# Band gap and elastic constant C44 in crystals of two elements

None of the numbers in this table were measured. They are the band gap and elastic constant C44 of 9 crystals of two elements, computed with optPBE-vdW in VASP.

```
crystal,structure,band gap (eV),C44 (GPa)
MgO,rock salt,4.7,146.3
Ge3C,P-4m2,0.0,76.6
BeO,rock salt,8.3,296.3
MnIn2,P4/mmm,0.0,28.4
TiN,rock salt,0.0,161.0
SrO,rock salt,3.4,53.4
CaO,rock salt,3.7,74.4
BaO,rock salt,2.2,34.8
Mn2Al,I4/mmm,0.0,171.8
```

There is no evident pattern connecting the band gap with the elastic constant C44 among these crystals. The 5 crystals that contain oxygen have a mean band gap of 4.5 eV, while the rest average 0.0 eV. Along BeO 8.3 eV, MgO 4.7 eV, CaO 3.7 eV, SrO 3.4 eV, BaO 2.2 eV, which differ only in one element taken from successive rows of the same group, the band gap decreases throughout.